### Calculated mean nearest-neighbour distance, longitudinal speed of sound and shear modulus for crystals of space group R-3

I ran r2SCAN calculations in the unnamed code for 12 crystals of space group R-3. The table gives their mean nearest-neighbour distance, longitudinal speed of sound and shear modulus.

| crystal | mean nearest-neighbour distance (Å) | longitudinal speed of sound (km/s) | shear modulus (GPa) |
|---|---|---|---|
| Pd3PtSe8 | 2.48 | 3.8 | 14.59 |
| PdSnH6 | 1.71 | 3.1 | 20.48 |
| Sn | 2.87 | 3.4 | 24.85 |
| La2MnCdO6 | 2.03 | 5.5 | 42.16 |
| CaLa2MnO6 | 2.04 | 6.0 | 54.25 |
| Si | 2.35 | 8.4 | 70.87 |
| La2MnNiO6 | 2.02 | 6.4 | 75.87 |
| Al6Ru | 2.69 | 7.4 | 76.33 |
| Lu3AlO6 | 2.01 | 5.7 | 80.58 |
| GaInO3 | 1.98 | 6.7 | 80.87 |
| MgSnO3 | 2.04 | 7.0 | 84.69 |
| Li2NbSbO6 | 1.97 | 7.7 | 108.48 |

Si has the highest longitudinal speed of sound in the table, at 8.4 km/s. PdSnH6 has the lowest, at 3.1 km/s. Crystals with a higher longitudinal speed of sound mostly have a higher shear modulus as well. It is a tendency, not a strict rule. Against this, Si has a higher longitudinal speed of sound than GaInO3 (8.4 km/s against 6.7 km/s). Its shear modulus, 70.87 GPa, is lower than that of GaInO3, 80.87 GPa. La2MnNiO6 and Lu3AlO6 also go against the tendency. With 6.4 km/s against 5.7 km/s, La2MnNiO6 has the higher longitudinal speed of sound. Its shear modulus of 75.87 GPa is still lower than the 80.58 GPa of Lu3AlO6. For the 3 crystals that contain tin, I get a mean longitudinal speed of sound of 4.5 km/s. The remaining ones give 6.4 km/s.